**Calculated surface energy and mean nearest-neighbour distance for films with (100) faces that contain carbon**

For 8 films with (100) faces that contain carbon, surface energy and mean nearest-neighbour distance were calculated with r2SCAN using the unnamed plane-wave code and are tabulated below.

```
crystal         crystal structure   film  surface energy (J/m²)  mean nearest-neighbour distance (Å)
CO2(100)                 P4_12_12  6.0 Å                 −0.629                                1.288
Si2Ge3C(100)                 Imm2  9.1 Å                  1.213                                2.052
Si2GeSnC2(100)               Imm2  6.2 Å                  1.642                                1.987
YNi2B2C(100)               I4/mmm  3.5 Å                  2.303                                1.796
NbW2CN2(100)                   C2  6.1 Å                  3.301                                2.076
Ta2VC3(100)                  Immm  9.2 Å                  3.341                                2.084
Ti3CN2(100)                  C2/m  4.5 Å                  3.667                                2.064
Ta2Nb4C3(100)                C2/m  8.1 Å                  3.736                                2.144
```

The mean nearest-neighbour distance is largest for Ta2Nb4C3(100) (2.144 Å) and smallest for CO2(100) (1.288 Å). Crystals with a larger mean nearest-neighbour distance mostly have a higher surface energy. Compared with YNi2B2C(100), Si2Ge3C(100) has the larger mean nearest-neighbour distance (2.052 Å against 1.796 Å), yet its surface energy of 1.213 J/m² is lower than the 2.303 J/m² of YNi2B2C(100).